Calculations with LDA in FLEUR MaX-R8.1 gave the densities of states near the Fermi level of 12 crystals that contain indium shown in the table. Before the property calculations, each structure was relaxed with PBE+D3(BJ). Unlike the other columns, mean atomic mass does not come from the calculations but from the formula.

| crystal | structure | mean atomic mass (u) | DOS within 0.2 eV of the Fermi level (states/eV per atom) |
|---|---|---|---|
| InCuAsCl | R3m | 72.18 | 0.40 |
| In2SeS2 | P-3m1 | 74.55 | 0.42 |
| InBiNF | P3m1 | 89.20 | 0.18 |
| InSe | rock salt | 96.90 | 0.49 |
| InSe | zinc blende | 96.90 | 0.59 |
| InSe | P6_3/mmc | 96.90 | 0.51 |
| NaInI4 | P3m1 | 107.57 | 0.51 |
| In2BiF | P4/nmm | 114.40 | 0.27 |
| In3Te4 | R-3m | 122.12 | 0.25 |
| In2BiSb | P4mm | 140.09 | 0.29 |
| In4Au3Sn | P4mm | 146.11 | 0.43 |
| In2AuBi2 | I4mm | 168.91 | 0.53 |

Among the crystals listed, density of states near the Fermi level is highest for InSe (zinc blende) and lowest for InBiNF, with 0.59 states/eV per atom and 0.18 states/eV per atom respectively. The values of density of states near the Fermi level give no clear indication of mean atomic mass here.